### Table of films with (11-20) faces with band gap, electron affinity and ionisation energy

Here are 13 films with (11-20) faces with their band gap, electron affinity and ionisation energy. These values come from optB86b-vdW calculations run in VASP. Before these calculations, the structures had been relaxed with a different method, PBE.

\begin{tabular}{lrrrrr}
\hline
crystal & crystal structure & film & band gap (eV) & electron affinity (eV) & ionisation energy (eV) \\
\hline
Ga2SbAs(11-20) & P3m1 & 8.4 Å & 1.025 & 4.045 & 5.07 \\
LaTiTaO6(11-20) & P312 & 10.5 Å & 2.816 & 4.087 & 6.90 \\
ScAlAs2(11-20) & R-3m & 7.6 Å & 0.166 & 4.295 & 4.46 \\
AlBN2(11-20) & P3m1 & 8.6 Å & 2.597 & 2.732 & 5.33 \\
ZnBeO2(11-20) & P3m1 & 5.9 Å & 2.523 & 3.809 & 6.33 \\
Si2GeC(11-20) & P3m1 & 7.1 Å & 0.357 & 4.517 & 4.87 \\
Li5Ga5Te8Se2(11-20) & – & 11 Å, Se at the surface & 0.676 & 4.664 & 5.34 \\
La2SO2(11-20) & P-3m1 & 10.2 Å & 2.263 & 2.071 & 4.33 \\
MgAlInO4(11-20) & R3m & 8.3 Å & 1.738 & 4.162 & 5.90 \\
CdSnTe2(11-20) & R-3m & 4.4 Å & 0.814 & 4.255 & 5.07 \\
LiGaTe2(11-20) & – & 11 Å, Te at the surface & 0.623 & 4.696 & 5.32 \\
Ga5In10Sb4As11(11-20) & – & 11 Å, Sb at the surface & 0.528 & 4.292 & 4.82 \\
GaIn2As3(11-20) & – & 11 Å, As at the surface & 0.585 & 4.423 & 5.01 \\
\hline
\end{tabular}

Looking down the columns, crystals with a larger band gap usually show a smaller electron affinity. For LiGaTe2(11-20) and ScAlAs2(11-20), the band gap is 0.623 eV and 0.166 eV, and the electron affinity is 4.696 eV and 4.295 eV. Here the crystal with the larger band gap has the larger electron affinity, against the tendency. Among the 4 crystals that contain oxygen, the mean band gap is 2.335 eV. The remaining crystals give 0.819 eV.